For 8 films that contain arsenic, the ionisation energy, band gap and electron affinity were calculated with r2SCAN using VASP, and the results are collected in the table below. The calculations were performed on crystal structures that had first been relaxed with PBEsol.

```
crystal,crystal structure,film,ionisation energy (eV),band gap (eV),electron affinity (eV)
MgSiAs2(110),I-42d,6.3 Å,5.30,0.57,4.73
Rh4SbAs3Te4(001),–,"12 Å, Sb at the surface",4.92,0.31,4.61
In5SbAs4(100),I-4m2,6.6 Å,4.88,0.41,4.47
MgGeAs2(110),I-42d,8.4 Å,5.42,1.05,4.37
Ga5SbAs4(11-20),R3m,8.1 Å,5.07,1.11,3.96
In3SbAsP(010),Imm2,4.4 Å,4.97,1.28,3.69
Ga2In2SbAs3(11-20),R3m,4.2 Å,5.29,1.66,3.63
K4ZnAs2(11-20),R-3m,8.5 Å,2.93,0.60,2.33
```

On the whole, the electron affinity is smaller where the band gap is larger. The tendency does not hold for Ga5SbAs4(11-20) and K4ZnAs2(11-20). The band gap is 1.11 eV for Ga5SbAs4(11-20) and 0.60 eV for K4ZnAs2(11-20), but the electron affinity of Ga5SbAs4(11-20), 3.96 eV, is larger than the 2.33 eV of K4ZnAs2(11-20). The electron affinity ranges from 2.33 eV for K4ZnAs2(11-20) to 4.73 eV for MgSiAs2(110).